Calculations with RPBE in Quantum ESPRESSO 7.5 were carried out for 7 crystals of space group P1, and the resulting band gaps are tabulated below. The crystal structures had been relaxed with PBE before these calculations were made. It should be kept in mind that the mean atomic mass depends only on the formula and is not a computed result.

| crystal | band gap (eV) | mean atomic mass (u) |
|---|---|---|
| RbKIn2B2P4H2O18 | 4.224 | 26.32 |
| Al3Ga5O12 | 3.147 | 31.08 |
| YScNb2O8 | 2.859 | 37.31 |
| Al3In5O12 | 1.840 | 42.35 |
| Y2AlGa2InN6 | 2.210 | 45.26 |
| Ti3GeAs4O2 | 0.000 | 54.79 |
| TiGe3As4O2 | 0.330 | 59.74 |

Crystals with a higher mean atomic mass are generally found to have a smaller band gap, although the trend is not followed in every case. Exceptions do occur. For Y2AlGa2InN6, a mean atomic mass of 45.26 u is found together with a band gap of 2.210 eV, and for Al3In5O12, a mean atomic mass of 42.35 u together with a band gap of 1.840 eV. Thus Y2AlGa2InN6 has the higher mean atomic mass, but its band gap is larger. The largest band gap in the table is found for RbKIn2B2P4H2O18, at 4.224 eV, and the smallest band gap for Ti3GeAs4O2, at 0.000 eV.